Calculated mean nearest-neighbour distance, elastic constant C13 and density of crystals of space group P-6m2

We calculated mean nearest-neighbour distance, elastic constant C13 and density for 11 crystals of space group P-6m2 with MACE-MPA-0. MACE 0.3.16 was used for all runs. The results are listed below.

```
crystal     mean nearest-neighbour distance (Å)  C13 (GPa)  density (g/cm³)
VRuN2                                     2.085        230            8.126
Ti2TaN3                                   2.169        125            8.648
Ti4AlInO2                                 2.308        131            5.564
Al2Ni7Si2                                 2.350         76            6.532
Al2Ni7Ge2                                 2.382         72            7.378
Al2Ni7Sn2                                 2.424         66            7.779
Ir4SiGe                                   2.522        236           16.923
In2Ni3Pd                                  2.579         50            8.500
GaInCu2Pd2                                2.585         64            9.554
In2Ni3Sn                                  2.640         48            8.278
Zn2TeSe                                   2.754         46            6.453
```

The elastic constant C13 and the mean nearest-neighbour distance tend to move in opposite directions in this table. An exception: Ir4SiGe has a higher elastic constant C13 than Ti2TaN3 (236 GPa against 125 GPa), yet its mean nearest-neighbour distance of 2.522 Å is larger than the 2.169 Å of Ti2TaN3.